Crystals that contain nickel: volume per atom, shear modulus, maximum zone-centre phonon frequency without LO shift and density

Calculated values of volume per atom, shear modulus, maximum zone-centre phonon frequency without LO shift and density for 15 crystals that contain nickel follow. Method: EAM. Program: LAMMPS 22 Jul 2025.

```
crystal    structure  volume per atom (Å³)  shear modulus (GPa)  max. phonon at Γ, no LO shift (cm⁻¹)  density (g/cm³)
Fe2Ni3          Immm                 11.21                 57.9                                   289              8.5
FeNi5Pt2      P4/mmm                 11.51                 63.9                                   284             13.3
Ni2Pd          P-6m2                 12.54                 49.9                                   282              9.9
NiPd           P-3m1                 13.15                 48.0                                   267             10.4
Fe3CoNiPt       P3m1                 11.46                 75.2                                   296             11.6
NiAgPt2         R-3m                 14.12                 54.0                                   253             16.4
Ti4NiCu5      P4/mmm                 14.13                 33.3                                   259              6.7
Fe3Ni7Pt2       Pmmm                 11.39                 61.0                                   300             11.8
Ni3Pd2Pt3       P4mm                 13.40                 60.5                                   247             15.1
Fe2CoNi           Cm                 11.32                 46.0                                   295              8.4
Fe4Co3Ni      P4/mmm                 11.41                 61.3                                   318              8.3
Co2Ni3Cu2         Cm                 11.22                 72.4                                   306              8.9
Co2NiCu          R3m                 11.24                 67.7                                   311              8.9
NiAu7          Fm-3m                 16.32                 33.4                                   137             18.3
CoNiPt2         P3m1                 12.96                 61.4                                   295             16.3
```

Where the volume per atom is larger, the maximum zone-centre phonon frequency without LO shift is usually lower. Fe4Co3Ni runs against this: its volume per atom is larger than that of Fe2Ni3 (11.41 Å³ against 11.21 Å³), yet its maximum zone-centre phonon frequency without LO shift is higher (318 cm⁻¹ against 289 cm⁻¹). The highest maximum zone-centre phonon frequency without LO shift belongs to Fe4Co3Ni, at 318 cm⁻¹. The lowest maximum zone-centre phonon frequency without LO shift belongs to NiAu7, at 137 cm⁻¹.